Computed outward shift of the neighbours, maximum shift of a host atom and defect formation energy for silicon vacancies

Below are 15 silicon vacancies with their outward shift of the neighbours, maximum shift of a host atom and defect formation energy. We computed them with PBE, using the unnamed plane-wave code.

```json
[
  {"crystal": "SiGe3", "crystal structure": "R-3m", "defect": "Si vacancy, cell of 71 atoms", "mean outward shift of neighbours (Å)": -0.231, "max. shift of a host atom (Å)": 0.39, "defect formation energy (eV)": 2.3},
  {"crystal": "Si13C3", "crystal structure": "Pm", "defect": "Si vacancy (site 4 of 13), cell of 31 atoms", "mean outward shift of neighbours (Å)": -0.368, "max. shift of a host atom (Å)": 0.47, "defect formation energy (eV)": 1.2},
  {"crystal": "NiPdSi2", "crystal structure": "P2_1/m", "defect": "Si vacancy (8-fold site), cell of 31 atoms", "mean outward shift of neighbours (Å)": -0.004, "max. shift of a host atom (Å)": 0.16, "defect formation energy (eV)": 1.2},
  {"crystal": "Si10GeC", "crystal structure": "Cm", "defect": "Si vacancy (site 3 of 10), cell of 35 atoms", "mean outward shift of neighbours (Å)": -0.319, "max. shift of a host atom (Å)": 0.73, "defect formation energy (eV)": 2.7},
  {"crystal": "Co3NiSi8", "crystal structure": "Pmmm", "defect": "Si vacancy (next to 3 Co, 1 Ni and 6 Si), cell of 23 atoms", "mean outward shift of neighbours (Å)": -0.016, "max. shift of a host atom (Å)": 0.13, "defect formation energy (eV)": 2.1},
  {"crystal": "Si", "crystal structure": "Cmcm", "defect": "Si vacancy (site 2 of 3), cell of 35 atoms", "mean outward shift of neighbours (Å)": -0.120, "max. shift of a host atom (Å)": 0.23, "defect formation energy (eV)": 3.8},
  {"crystal": "Y2AlSi2", "crystal structure": "Immm", "defect": "Si vacancy, cell of 34 atoms", "mean outward shift of neighbours (Å)": -0.007, "max. shift of a host atom (Å)": 0.05, "defect formation energy (eV)": 1.9},
  {"crystal": "Si3Ge3Sn2", "crystal structure": "Cm", "defect": "Si vacancy (site 1 of 3), cell of 31 atoms", "mean outward shift of neighbours (Å)": -0.399, "max. shift of a host atom (Å)": 0.59, "defect formation energy (eV)": 1.5},
  {"crystal": "Si5Ge3Sn6", "crystal structure": "Cm", "defect": "Si vacancy (next to 1 Ge and 3 Si), cell of 27 atoms", "mean outward shift of neighbours (Å)": -0.543, "max. shift of a host atom (Å)": 2.23, "defect formation energy (eV)": 1.6},
  {"crystal": "GdScSi2", "crystal structure": "Amm2", "defect": "Si vacancy (site 1 of 2), cell of 27 atoms", "mean outward shift of neighbours (Å)": -0.036, "max. shift of a host atom (Å)": 0.16, "defect formation energy (eV)": 2.3},
  {"crystal": "Si5Ge4Sn", "crystal structure": "Imm2", "defect": "Si vacancy (site 4 of 5), cell of 49 atoms", "mean outward shift of neighbours (Å)": -0.608, "max. shift of a host atom (Å)": 2.44, "defect formation energy (eV)": 0.8},
  {"crystal": "W2Si3Ge", "crystal structure": "Amm2", "defect": "Si vacancy (next to 3 Ge, 2 Si and 5 W), cell of 35 atoms", "mean outward shift of neighbours (Å)": -0.035, "max. shift of a host atom (Å)": 0.20, "defect formation energy (eV)": 1.9},
  {"crystal": "Ni4Si3Ge", "crystal structure": "Pm", "defect": "Si vacancy (next to 6 Ni and 2 Si), cell of 31 atoms", "mean outward shift of neighbours (Å)": 0.026, "max. shift of a host atom (Å)": 0.13, "defect formation energy (eV)": 1.9},
  {"crystal": "ZrCo2Si2", "crystal structure": "Fmmm", "defect": "Si vacancy, −1% biaxial strain in the (110) plane, cell of 24 atoms", "mean outward shift of neighbours (Å)": -0.149, "max. shift of a host atom (Å)": 0.22, "defect formation energy (eV)": 3.4},
  {"crystal": "TiSiC2", "crystal structure": "R3m", "defect": "Si vacancy (site 2 of 4), cell of 47 atoms", "mean outward shift of neighbours (Å)": 1.287, "max. shift of a host atom (Å)": 1.71, "defect formation energy (eV)": 5.5}
]
```

Crystals with a larger maximum shift of a host atom mostly have a smaller outward shift of the neighbours. The trend fails for the Si vacancy in TiSiC2 and the Si vacancy in GdScSi2. The Si vacancy in TiSiC2 has the larger maximum shift of a host atom of the two, 1.71 Å against 0.16 Å. Still, its outward shift of the neighbours is larger, at 1.287 Å against -0.036 Å.

The largest outward shift of the neighbours is found for the Si vacancy in TiSiC2 (1.287 Å), the smallest outward shift of the neighbours for the Si vacancy in Si5Ge4Sn (-0.608 Å). Crystals that contain tin (3 of them) average -0.517 Å in outward shift of the neighbours, the rest 0.002 Å. All defects are neutral, and their energies refer to exchange of atoms with the pure elements.